### Calculated density of states near the Fermi level, maximum atomic spin moment, mean nearest-neighbour distance and band gap of films with (11-20) faces

Below are 7 films with (11-20) faces with their density of states near the Fermi level, maximum atomic spin moment, mean nearest-neighbour distance and band gap, calculated with PBE using VASP 6.6.1.

| crystal | crystal structure | film | DOS within 0.2 eV of the Fermi level (states/eV per atom) | max. spin moment of an atom (μB) | mean nearest-neighbour distance (Å) | band gap (eV) |
|---|---|---|---|---|---|---|
| FeCo(11-20) | WC type | 3.7 Å | 1.141 | 2.9 | 2.36 | 0.000 |
| CoAg(11-20) | R-3m | 8.1 Å | 1.132 | 1.9 | 2.51 | 0.000 |
| CoRh(11-20) | WC type | 6.6 Å | 1.318 | 2.1 | 2.48 | 0.000 |
| FeNi(11-20) | WC type | 7.6 Å | 1.103 | 2.9 | 2.44 | 0.000 |
| NiPd(11-20) | R-3m | 9.4 Å | 1.678 | 0.9 | 2.54 | 0.000 |
| CoPt(11-20) | R-3m | 5.4 Å | 1.324 | 2.0 | 2.51 | 0.000 |
| Ta2VN3(11-20) | – | 9 Å, V at the surface | 0.309 | 1.3 | 2.12 | 0.000 |

Of all entries, NiPd(11-20) has the largest mean nearest-neighbour distance (2.54 Å) and Ta2VN3(11-20) the smallest mean nearest-neighbour distance (2.12 Å). Ordering the crystals by rising mean nearest-neighbour distance puts them roughly in order of rising density of states near the Fermi level too. CoAg(11-20) and CoRh(11-20) are an exception. CoAg(11-20) has a larger mean nearest-neighbour distance than CoRh(11-20) (2.51 Å and 2.48 Å), but a lower density of states near the Fermi level (1.132 states/eV per atom and 1.318 states/eV per atom).